# Computed density, mean nearest-neighbour distance and effective hole mass across crystals that contain oxygen

This table gathers calculated values of density, mean nearest-neighbour distance and effective hole mass for 12 crystals that contain oxygen. The calculations used r2SCAN and were run in VASP.

```
crystal        structure  density (g/cm³)  mean nearest-neighbour distance (Å)  hole mass (mₑ)
TaBiO4              Cmmm              8.8                               2.0425            0.41
NaLiHf4Bi2O12         Pm              8.8                               2.1074            0.96
Hf4SiGeSn2O16      P-4m2              7.5                               1.8570            1.47
ZrHf2SiO8           Cmm2              7.4                               1.9175            2.18
LuScO3               R3m              6.7                               2.0897            0.97
Li2ZrWO6              R3              6.0                               1.9502            2.27
Ca2HfO4             Pbam              5.8                               2.1593            1.53
ZnAg2SiSO3            Pc              5.5                               1.9363            2.20
MnO2              P4_2nm              5.2                               1.8646            1.71
SrO2              I4/mmm              4.7                               1.8652            2.43
ScInSi2O7             C2              4.2                               1.7140            2.45
Na2NiO2             Immm              3.7                               2.0470            3.47
```

As a general tendency, the effective hole mass is smaller in crystals whose density is higher. Li2ZrWO6 and MnO2 go against this trend: Li2ZrWO6 has the higher density of the two (6.0 g/cm³ against 5.2 g/cm³), yet its effective hole mass is larger (2.27 mₑ against 1.71 mₑ). ZrHf2SiO8 and Ca2HfO4 do not follow the tendency either, since ZrHf2SiO8 has the higher density (7.4 g/cm³ vs. 5.8 g/cm³) while its effective hole mass is larger than that of Ca2HfO4 (2.18 mₑ vs. 1.53 mₑ).